Computed effective electron mass and minimum direct gap across crystals with the wurtzite structure

This table gives the effective electron mass and minimum direct gap of 12 crystals with the wurtzite structure as calculated with GLLB-SC in GPAW. Lattice and atomic positions were taken from an earlier relaxation carried out with PBEsol. Mean atomic masses were worked out from the formulas and do not depend on the method of calculation.

```json
[
  {"crystal": "CdS", "electron mass (mₑ)": 0.2, "minimum direct gap (eV)": 2.5, "mean atomic mass (u)": 72.23},
  {"crystal": "BeTe", "electron mass (mₑ)": 0.4, "minimum direct gap (eV)": 4.0, "mean atomic mass (u)": 68.31},
  {"crystal": "MgSe", "electron mass (mₑ)": 0.2, "minimum direct gap (eV)": 5.0, "mean atomic mass (u)": 51.64},
  {"crystal": "GaN", "electron mass (mₑ)": 0.2, "minimum direct gap (eV)": 3.2, "mean atomic mass (u)": 41.87},
  {"crystal": "ZnO", "electron mass (mₑ)": 0.2, "minimum direct gap (eV)": 2.3, "mean atomic mass (u)": 40.69},
  {"crystal": "BP", "electron mass (mₑ)": 0.3, "minimum direct gap (eV)": 3.3, "mean atomic mass (u)": 20.89},
  {"crystal": "BeS", "electron mass (mₑ)": 0.4, "minimum direct gap (eV)": 7.0, "mean atomic mass (u)": 20.54},
  {"crystal": "AlN", "electron mass (mₑ)": 0.3, "minimum direct gap (eV)": 6.4, "mean atomic mass (u)": 20.49},
  {"crystal": "MgO", "electron mass (mₑ)": 0.4, "minimum direct gap (eV)": 6.9, "mean atomic mass (u)": 20.15},
  {"crystal": "SiC", "electron mass (mₑ)": 0.4, "minimum direct gap (eV)": 5.5, "mean atomic mass (u)": 20.05},
  {"crystal": "BeO", "electron mass (mₑ)": 0.6, "minimum direct gap (eV)": 11.3, "mean atomic mass (u)": 12.51},
  {"crystal": "BN", "electron mass (mₑ)": 0.4, "minimum direct gap (eV)": 10.9, "mean atomic mass (u)": 12.41}
]
```

Crystals with a larger minimum direct gap tend to have a larger effective electron mass as well. The minimum direct gap of AlN is larger than that of BeTe, 6.4 eV compared with 4.0 eV, and still its effective electron mass is smaller: 0.3 mₑ for AlN, 0.4 mₑ for BeTe.